I calculated the Young's modulus and band gap for 7 crystals that contain oxygen with PBE, using SIESTA, and put the results in the table below.

| crystal | structure | Young's modulus (GPa) | band gap (eV) |
|---|---|---|---|
| YAlO3 | cubic perovskite | 347.3 | 2.848 |
| SrTi2SnO6 | Fm-3m | 254.9 | 1.508 |
| HfSO | P2_13 | 153.6 | 2.807 |
| NbAlO4 | I4_1/a | 120.1 | 2.822 |
| CaSc2CO2 | I4/mmm | 119.5 | 0.645 |
| Sr4As2O | I4/mmm | 82.2 | 1.330 |
| KAuO2 | P2_1/c | 69.2 | 0.758 |

- As a rule, a higher Young's modulus goes along with a larger band gap in this table, though it doesn't hold for every pair.
- SrTi2SnO6 doesn't fit that tendency. Its Young's modulus is higher than that of NbAlO4 (254.9 GPa against 120.1 GPa), yet its band gap is smaller (1.508 eV against 2.822 eV).
- YAlO3 has the largest band gap in the table (2.848 eV), and CaSc2CO2 has the smallest band gap (0.645 eV).